## Table of band gaps for crystals that contain sulfur

This report covers 7 crystals that contain sulfur. Their band gaps were obtained from HSE03 calculations carried out with the unnamed plane-wave code. The crystal structures were relaxed beforehand with PBEsol, a different method from the one used for these values. The mean atomic mass is included for reference and is simply worked out from the formula of each crystal. Bear in mind that these calculations say nothing about whether every crystal here can be made, and some are known only on paper.

| crystal | structure | band gap (eV) | mean atomic mass (u) |
|---|---|---|---|
| Mg7ZnS8 | Cmmm | 2.8 | 31 |
| HgSO4 | Pmn2_1 | 3.0 | 49 |
| Mg4TeSe2S | P3m1 | 2.3 | 52 |
| CdS | rock salt | 1.1 | 72 |
| Nb2SeS | P-6m2 | 0.0 | 74 |
| CaSn3Se2S2 | P4/mmm | 0.0 | 77 |
| Pb4TeSe2S | P3m1 | 1.3 | 143 |

If you compare two crystals from the table, the one with the higher mean atomic mass usually has the smaller band gap. Compare Pb4TeSe2S with Nb2SeS. Although Pb4TeSe2S has a higher mean atomic mass (143 u versus 74 u), its band gap is larger (1.3 eV versus 0.0 eV). Of the crystals in the table, 4 contain selenium. Their mean band gap is 0.9 eV, while the others have a mean of 2.3 eV.